# Table of Debye temperature and shear modulus: crystals of space group I4/mmm

The table lists the Debye temperature and shear modulus of 7 crystals of space group I4/mmm, calculated with PBEsol in the unnamed plane-wave code.

```
crystal    elastic Debye temperature (K)  shear modulus (GPa)
Ba8As4H2O                         209.24                20.13
Ti2Ta3                            201.77                29.40
LaScP                             281.34                29.94
Cu5Ag3                            307.62                47.27
LuAu2                             216.37                49.37
ThAl8Cu4                          411.18                55.35
Fe3Co5                            453.73                80.36
```

At 80.36 GPa, the shear modulus of Fe3Co5 is the highest in the set, and at 20.13 GPa, that of Ba8As4H2O is the lowest. In most pairs, the crystal with the higher Debye temperature also has the higher shear modulus. The tendency fails for Ba8As4H2O and Ti2Ta3. Although Ba8As4H2O has the higher Debye temperature, 209.24 K against 201.77 K, its shear modulus of 20.13 GPa is lower than the 29.40 GPa of Ti2Ta3.